### Minimum direct gaps calculated for crystals of two elements

The 17 crystals of two elements in the table below were treated with HSEsol in the unnamed code, and their calculated minimum direct gaps are listed. Prior to these calculations, all structures were relaxed with PBEsol. The mean atomic mass is not a calculated quantity but follows directly from the chemical formula.

```
crystal    structure  mean atomic mass (u)  minimum direct gap (eV)
CaF2        fluorite                    26                     9.64
Al2O3            R-3                    20                     7.71
SiO2            Pbcn                    20                     7.68
MgO        rock salt                    20                     6.42
Si3N4           P31c                    20                     6.07
Si3N4          I-43d                    20                     5.60
SiC           P6_3mc                    20                     4.33
TiO2          rutile                    27                     3.36
TiO2        fluorite                    27                     3.32
In2O3           Ia-3                    56                     2.48
Rh3O4          Fd-3m                    53                     1.87
NbN           I4_1md                    53                     1.19
Ag2O           Pn-3m                    77                     1.15
Zn3P2       P4_2/nmc                    52                     1.07
GaSb     zinc blende                    96                     0.76
Si3As4          P31c                    55                     0.70
RhSb3           Im-3                   117                     0.19
```

CaF2 shows the largest minimum direct gap (9.64 eV) and RhSb3 the smallest (0.19 eV). The minimum direct gap broadly decreases as the mean atomic mass increases across the table. In2O3 and Zn3P2 depart from this pattern: with 56 u against 52 u, In2O3 has the higher mean atomic mass, yet its minimum direct gap of 2.48 eV is larger than the 1.07 eV found for Zn3P2.